Defect formation energy, maximum shift of a host atom and outward shift of the neighbours across oxygen vacancies

13 oxygen vacancies listed. Their defect formation energy, maximum shift of a host atom and outward shift of the neighbours were calculated with MACE-MPA-0, run in MACE.

```
crystal     crystal structure                                                              defect  defect formation energy (eV)  max. shift of a host atom (Å)  mean outward shift of neighbours (Å)
Mg4ZnCdO6                P2/m                           O vacancy (site 3 of 4), cell of 23 atoms                           7.2                          0.063                                 0.044
Zn2Cd3O5                 R-3m                           O vacancy (site 2 of 3), cell of 29 atoms                           3.6                          0.118                                 0.008
CaO                    I4/mmm  O vacancy, +3% biaxial strain in the (001) plane, cell of 31 atoms                           6.3                          0.133                                 0.115
LaYO3                    P3m1                           O vacancy (4-fold site), cell of 29 atoms                           5.9                          0.161                                 0.077
YScTa2O8                   P2                          O vacancy (next to 1 Ta), cell of 23 atoms                           6.4                          0.163                                 0.111
Ba2LaNbO6                C2/m                           O vacancy (3-fold site), cell of 29 atoms                           5.3                          0.185                                 0.138
YTaSi2O8                I-4m2                           O vacancy (site 1 of 2), cell of 35 atoms                           5.7                          0.204                                −0.101
Ir2Pb2O7                Fd-3m                           O vacancy (4-fold site), cell of 43 atoms                           0.3                          0.224                                −0.071
PtRuO4                   Cmmm                 O vacancy (next to 1 Pt and 2 Ru), cell of 23 atoms                           2.8                          0.234                                −0.118
Ba2IrO4                I4/mmm                          O vacancy (next to 2 Ir), cell of 34 atoms                           2.8                          0.264                                −0.264
Si2GeSnO8                C2/m           O vacancy (next to 1 Ge, 1 Si and 1 Sn), cell of 35 atoms                           4.4                          0.283                                 0.006
Al2SiO5                  Pnnm                           O vacancy (site 1 of 4), cell of 31 atoms                           6.4                          0.308                                −0.141
Zn2AlGa3O8               R-3m                 O vacancy (next to 3 Ga and 1 Zn), cell of 27 atoms                           5.3                          0.349                                −0.088
```

Maximum shift of a host atom and outward shift of the neighbours tend to move in opposite directions here. There are exceptions. The O vacancy in Ba2LaNbO6 is an exception with respect to the O vacancy in Mg4ZnCdO6. Its maximum shift of a host atom is larger (0.185 Å against 0.063 Å), but its outward shift of the neighbours is larger (0.138 Å against 0.044 Å).

The O vacancy in YScTa2O8 also goes against the trend when compared with the O vacancy in Zn2Cd3O5. Its maximum shift of a host atom is larger (0.163 Å vs. 0.118 Å). Yet its outward shift of the neighbours is larger (0.111 Å vs. 0.008 Å). 3 crystals contain silicon. Their mean maximum shift of a host atom is 0.265 Å. The others average 0.189 Å. The defect energies use the pure elements as the source and sink of atoms. All defects are neutral.